### Calculated values for crystals of space group R-3m that contain carbon: mean nearest-neighbour distance and density

Here we turn to 19 crystals of space group R-3m that contain carbon. Their mean nearest-neighbour distance and density, as listed in the table, come from calculations with PBE performed in the unnamed plane-wave code. The mean atomic mass is not a calculated result. It follows directly from the chemical formula.

```
crystal   mean nearest-neighbour distance (Å)  mean atomic mass (u)  density (g/cm³)
B13C2                                    1.64                 10.97            2.441
SiC                                      1.76                 20.05            3.001
Ge2C3                                    1.78                 36.26            5.407
GeC                                      1.79                 42.32            5.567
Ge3SnC4                                  1.82                 48.08            5.794
SnC                                      1.89                 65.36            6.358
Al4SiC2                                  2.06                 22.86            2.657
TiVC2                                    2.11                 30.71            5.356
Mn3SnC                                   2.12                 59.11            8.117
Ti5C2N3                                  2.13                 30.54            5.168
Ta5C2N3                                  2.20                 97.08           14.652
Ta4Nb3C7                                 2.23                 77.61           11.467
TaNbC2                                   2.23                 74.47           10.995
HfTaC2                                   2.26                 95.87           13.467
Sc2CN                                    2.28                 28.98            3.959
Hf3NbC4                                  2.29                 84.55           11.489
Nb2SiC                                   2.33                 56.48            6.567
ZrHfC2                                   2.34                 73.43            9.516
Y2CN                                     2.48                 50.96            5.418
```

Within this set, Ta5C2N3 shows the highest density and B13C2 the lowest. Where the mean atomic mass is higher, the density is usually higher too. A comparison of SnC with Mn3SnC runs the other way. With 65.36 u against 59.11 u, the mean atomic mass of SnC is higher, while its density, 6.358 g/cm³ against 8.117 g/cm³, is lower. Although the atoms of SnC are heavier on average than those of Mn3SnC, SnC has the lower density. Each atom takes up more room, 17.1 Å³ against 12.1 Å³. Density being mean atomic mass divided by volume per atom, this difference in volume decides the matter. The series SiC 3.001 g/cm³, GeC 5.567 g/cm³, SnC 6.358 g/cm³ descends one group of the periodic table, and the density increases steadily along it. Splitting the table, one finds a mean density of 12.645 g/cm³ among the 4 crystals that contain tantalum and of 5.788 g/cm³ among the others.